### Crystals that contain strontium: calculated volume per atom and formation energy

Below are volume per atom and formation energy of 19 crystals that contain strontium. They come from PBE+U calculations run in VASP.

<table>
<tr><th>crystal</th><th>volume per atom (Å³)</th><th>formation energy (eV/atom)</th></tr>
<tr><td>Sr2GdAu2 (Pnnm)</td><td>30.4</td><td>-0.606</td></tr>
<tr><td>Sr2Mn7Hg3O14 (C2/m)</td><td>14.0</td><td>-1.794</td></tr>
<tr><td>SrMn2NiO6 (C2/m)</td><td>11.2</td><td>-1.964</td></tr>
<tr><td>SrMnBiO4 (C2)</td><td>15.0</td><td>-2.138</td></tr>
<tr><td>Sr4Fe6O13 (Fmm2)</td><td>18.4</td><td>-2.209</td></tr>
<tr><td>Sr2YCo3O8 (I4/mcm)</td><td>12.3</td><td>-2.355</td></tr>
<tr><td>Sr4Cr6SO16 (C2)</td><td>17.5</td><td>-2.386</td></tr>
<tr><td>Sr3FeIrO6 (R-3c)</td><td>13.8</td><td>-2.388</td></tr>
<tr><td>BaSrCr4O8 (Immm)</td><td>14.4</td><td>-2.446</td></tr>
<tr><td>Sr3FeGe5O14 (C2)</td><td>13.9</td><td>-2.486</td></tr>
<tr><td>Ba5SrMn6O18 (P-6m2)</td><td>13.3</td><td>-2.493</td></tr>
<tr><td>SrMn2B2O7 (R32)</td><td>16.0</td><td>-2.513</td></tr>
<tr><td>Sr3CaMn2O6 (Cm)</td><td>15.0</td><td>-2.647</td></tr>
<tr><td>Sr4Cr3WO12 (P4/mmm)</td><td>12.3</td><td>-2.750</td></tr>
<tr><td>SrMn2Si2O8 (P1)</td><td>13.8</td><td>-2.804</td></tr>
<tr><td>Ba4SrV5O14 (P-3m1)</td><td>14.9</td><td>-2.851</td></tr>
<tr><td>Sr3LaV2O9 (P6_3/mmc)</td><td>14.8</td><td>-3.019</td></tr>
<tr><td>NaSrFe2F7 (Imma)</td><td>14.3</td><td>-3.121</td></tr>
<tr><td>Sr2TaVO6 (I4/m)</td><td>12.9</td><td>-3.279</td></tr>
</table>

The volume per atom ranges from 11.2 Å³ for SrMn2NiO6 to 30.4 Å³ for Sr2GdAu2. In these data, the formation energy does not follow the volume per atom in any clear way.

Some of these crystals exist only on paper. Calculations like these cannot show which of them can be made.